## Computed values for point defects in crystals that contain zinc: distance to the site's neighbours, change in volume per atom and maximum gap near the Fermi level

Here we turn to 6 point defects in crystals that contain zinc, whose distance to the site's neighbours, change in volume per atom and maximum gap near the Fermi level were calculated with BEEF-vdW. All calculations were made in VASP 6.6.1, and the table below sets out the results.

| crystal | crystal structure | defect | mean distance to neighbours (Å) | change in volume (%) | max. gap near the Fermi level (eV) |
|---|---|---|---|---|---|
| ZnS | R3m | 20% Sb | 2.8195 | 7.6 | 0.25 |
| Cu2ZnSnS4 | I-4 | Na-doped, cell of 32 atoms | 2.6105 | 2.0 | 0.29 |
| ZnTe | zinc blende | Be-doped, cell of 32 atoms | 2.5076 | -1.7 | 1.11 |
| ZnO | wurtzite | Te-doped, cell of 36 atoms | 2.3684 | 3.5 | 1.10 |
| ZnSiO3 | R-3 | In-doped, cell of 40 atoms | 2.1329 | 4.0 | 2.95 |
| ZnCu2GeS4 | I-42m | Ga-doped, cell of 40 atoms | 2.3157 | 0.0 | 0.47 |

The distance to the site's neighbours tends to run against the maximum gap near the Fermi level. Crystals whose maximum gap near the Fermi level is larger mostly show a smaller distance to the site's neighbours, though not in every case. Be-doped ZnTe is an exception: its maximum gap near the Fermi level is larger than that of Ga-doped ZnCu2GeS4 (1.11 eV against 0.47 eV), yet its distance to the site's neighbours is larger, 2.5076 Å against 2.3157 Å.

Of all the crystals in the table, ZnS with 20% Sb has the largest distance to the site's neighbours, 2.8195 Å, and In-doped ZnSiO3 the smallest, 2.1329 Å. Averaged over the 3 crystals that contain sulfur, the distance to the site's neighbours comes to 2.5819 Å, compared with 2.3363 Å for the rest.